Here we give the band gaps of 7 crystals that contain magnesium. The values come from HSE06@PBE calculations in GPAW. Before these calculations, all structures had been relaxed with PBE. The mean atomic mass comes from the formula alone, not from the calculations. Not every crystal here may be possible to make. Calculations of this kind cannot tell, and some are known only on paper.

```
crystal              mean atomic mass (u)  band gap (eV)
Mg3ZnSe2S2 (I4/mmm)                    45            0.9
MgGeO3 (Cm)                            29            1.7
MgZn3O4 (Pm-3m)                        36            2.8
MgZn3SeS3 (Pm)                         49            2.9
CaMgS2 (R-3m)                          32            4.0
LaYMgO4 (I4mm)                         45            4.5
Mg4HfSiO8 (C2/m)                       31            5.0
```

No clear pattern connects the mean atomic mass with the band gap in this table.